# Band gaps of crystals that contain germanium

For 8 crystals that contain germanium, we calculated band gaps with GFN1-xTB in tblite 0.8.0. The results are in the table. The structures were relaxed beforehand with PBEsol. Mean atomic masses come from the formulas, not from the calculations.

```json
[
  {"crystal": "Si7Ge3", "structure": "R3m", "mean atomic mass (u)": 41.45, "band gap (eV)": 0.27},
  {"crystal": "Si5Ge2C3", "structure": "R3m", "mean atomic mass (u)": 32.17, "band gap (eV)": 0.00},
  {"crystal": "Si5Ge6C", "structure": "P3m1", "mean atomic mass (u)": 49.02, "band gap (eV)": 0.00},
  {"crystal": "Si7Ge3SnC5", "structure": "Pm", "mean atomic mass (u)": 37.08, "band gap (eV)": 0.00},
  {"crystal": "Si12Ge3Sn", "structure": "Cm", "mean atomic mass (u)": 42.10, "band gap (eV)": 0.19},
  {"crystal": "Si3Ge", "structure": "R3m", "mean atomic mass (u)": 39.22, "band gap (eV)": 0.28},
  {"crystal": "Si3GeSnC3", "structure": "R3m", "mean atomic mass (u)": 38.95, "band gap (eV)": 0.00},
  {"crystal": "Si4Ge", "structure": "R3m", "mean atomic mass (u)": 36.99, "band gap (eV)": 0.24}
]
```

Crystals that contain carbon (4 of them) average 0.00 eV in band gap, the rest 0.24 eV. The band gap and the mean atomic mass show no clear relation in this table.